For 15 films with (10-10) faces, we calculated density of states near the Fermi level and work function with PBE as implemented in CP2K, and the results are collected below. For the structures, we relied on a prior relaxation with PBEsol.

```
crystal           crystal structure                     film  DOS within 0.2 eV of the Fermi level (states/eV per atom)  work function (eV)
ZnNiSn2(10-10)                P-3m1                   14.4 Å                                                      0.437                4.32
ZrHf2CN2(10-10)               P-3m1                    5.6 Å                                                      0.500                3.78
CrPtSb2(10-10)                P-3m1                    3.6 Å                                                      0.573                4.74
MgAg(10-10)                    R-3m                    4.3 Å                                                      0.446                3.79
Pd2Si(10-10)                  P-62m                    5.6 Å                                                      0.287                4.58
ZrV2N3(10-10)                 P-3m1                    7.8 Å                                                      0.551                4.42
Pt2Ge(10-10)                  P-62m                    5.9 Å                                                      0.421                4.98
Ta2NbN3(10-10)                P-62m                   13.5 Å                                                      0.389                4.71
Ta2WN3(10-10)                 P-62m                   13.4 Å                                                      0.383                4.67
BaCaLi4(10-10)                    –  11 Å, Ba at the surface                                                      0.742                2.15
Al2In3Ni5(10-10)                  –   8 Å, Al at the surface                                                      0.558                4.53
CrSb(10-10)               NiAs type                    3.4 Å                                                      0.931                4.68
Pd3PtTe4(10-10)               P-3m1                    7.2 Å                                                      0.483                4.65
Al3NiCu2(10-10)               P-3m1                    7.1 Å                                                      0.363                4.36
Zr2TiN3(10-10)                P-3m1                    8.2 Å                                                      0.542                3.69
```

Sorting the table by density of states near the Fermi level does not bring the work function into any clear order. Of all entries, CrSb(10-10) has the highest density of states near the Fermi level, at 0.931 states/eV per atom, and Pd2Si(10-10) the lowest, at 0.287 states/eV per atom.